Films that contain indium: work function and mean nearest-neighbour distance

Calculations with AM05 in SIESTA gave the work function and mean nearest-neighbour distance of 10 films that contain indium, which are listed here.

| crystal | crystal structure | film | work function (eV) | mean nearest-neighbour distance (Å) |
|---|---|---|---|---|
| InCoCuAu(110) | F-43m | 4.3 Å | 4.293 | 2.59 |
| InP(110) | – | 8 Å, In at the surface | 4.650 | 2.63 |
| Sr5Al3Ga5In2(11-20) | – | 11 Å, In at the surface | 3.407 | 2.84 |
| GaInP2(110) | – | 8 Å, Ga at the surface | 5.093 | 2.51 |
| AlInP2(110) | – | 8 Å, Al at the surface | 4.926 | 2.49 |
| InNi2Sb(100) | Pmn2_1 | 7.6 Å | 4.260 | 2.54 |
| InCu2Au2Sn(001) | – | 13 Å, In at the surface | 4.092 | 2.69 |
| InCu2Sb(11-20) | P-6m2 | 6.3 Å | 4.445 | 2.56 |
| Li3In2(10-11) | R-3m | 3.9 Å | 2.320 | 2.92 |
| InNi2Au2Sn(001) | – | 12 Å, In at the surface | 3.942 | 2.66 |

At 5.093 eV, the work function of GaInP2(110) is the largest in the set. That of Li3In2(10-11), 2.320 eV, is the smallest. In most cases, a larger work function goes with a smaller mean nearest-neighbour distance. The tendency does not hold for InP(110) and InNi2Sb(100). Although InP(110) has the larger work function, 4.650 eV compared with 4.260 eV, its mean nearest-neighbour distance of 2.63 Å is larger than the 2.54 Å of InNi2Sb(100). Averaged over the 3 crystals that contain phosphorus, the work function is 4.890 eV, against 3.823 eV for the rest.